# Band gap, electron affinity and ionisation energy of sheets that contain selenium

Here are the band gap, electron affinity and ionisation energy for 11 sheets that contain selenium. All values were calculated with HSE06@PBE, using GPAW. The crystal structures were relaxed beforehand with a different method, r2SCAN.

```json
[
  {"crystal": "BiSb3Te3Se3", "band gap (eV)": 0.93, "electron affinity (eV)": 4.470, "ionisation energy (eV)": 5.4},
  {"crystal": "Zr2SeS3", "band gap (eV)": 1.85, "electron affinity (eV)": 4.777, "ionisation energy (eV)": 6.6},
  {"crystal": "Ga8Te2Se5S", "band gap (eV)": 2.55, "electron affinity (eV)": 3.523, "ionisation energy (eV)": 6.1},
  {"crystal": "GeAsSe", "band gap (eV)": 2.69, "electron affinity (eV)": 3.486, "ionisation energy (eV)": 6.2},
  {"crystal": "Pt3Se2S4", "band gap (eV)": 2.33, "electron affinity (eV)": 4.252, "ionisation energy (eV)": 6.6},
  {"crystal": "PdSe2", "band gap (eV)": 2.13, "electron affinity (eV)": 3.916, "ionisation energy (eV)": 6.0},
  {"crystal": "SnSe2", "band gap (eV)": 1.44, "electron affinity (eV)": 5.053, "ionisation energy (eV)": 6.5},
  {"crystal": "Al6TeSe5", "band gap (eV)": 2.68, "electron affinity (eV)": 2.962, "ionisation energy (eV)": 5.6},
  {"crystal": "Al6Se5S", "band gap (eV)": 2.70, "electron affinity (eV)": 3.609, "ionisation energy (eV)": 6.3},
  {"crystal": "PbAsSe", "band gap (eV)": 1.32, "electron affinity (eV)": 4.787, "ionisation energy (eV)": 6.1},
  {"crystal": "Al3Se2S", "band gap (eV)": 2.72, "electron affinity (eV)": 3.596, "ionisation energy (eV)": 6.3}
]
```

The smallest band gap belongs to BiSb3Te3Se3, at 0.93 eV. The largest belongs to Al3Se2S, at 2.72 eV. On the whole, the band gap tends to be smaller where the electron affinity is larger.

Al3Se2S and Al6TeSe5 go against this. The electron affinity of Al3Se2S is larger (3.596 eV against 2.962 eV), but its band gap is larger than that of Al6TeSe5 (2.72 eV against 2.68 eV). A further case is SnSe2 compared with BiSb3Te3Se3. Their electron affinity values are 5.053 eV and 4.470 eV, so the larger electron affinity belongs to SnSe2, while their band gap values are 1.44 eV and 0.93 eV, which means the band gap of SnSe2 is larger. For the 3 crystals that contain aluminium, the average band gap is 2.70 eV. For all the others it is 1.91 eV.